Table of bulk modulus and mean nearest-neighbour distance for crystals of space group Cm

Listed below are 10 crystals of space group Cm. For each, the bulk modulus and mean nearest-neighbour distance were obtained by calculation with PET-MAD-S 1.6 in UPET 0.3.1.

```
crystal	bulk modulus (GPa)	mean nearest-neighbour distance (Å)
Al2In4Sb3As3	51.1	2.61
Al2GaSb2As5	46.4	2.51
Hf2TiVSi8	135.8	2.49
W2Si3Ge	192.6	2.60
Mg2Hg3Te4S	40.4	2.71
Zn4HgSe2S3	64.1	2.39
Ta2V3CN4	298.5	2.09
Al3GaInSb5	48.5	2.68
Zn6Se5S	62.8	2.42
Hg10TeSe8S	45.4	2.67
```

The largest mean nearest-neighbour distance in the table belongs to Mg2Hg3Te4S, with 2.71 Å, and the smallest to Ta2V3CN4, with 2.09 Å. Crystals with a higher bulk modulus tend to have a smaller mean nearest-neighbour distance. The tendency does not hold for W2Si3Ge and Zn6Se5S. With a bulk modulus of 192.6 GPa, W2Si3Ge exceeds Zn6Se5S (62.8 GPa), but the mean nearest-neighbour distance of W2Si3Ge, 2.60 Å, is larger than that of Zn6Se5S, 2.42 Å.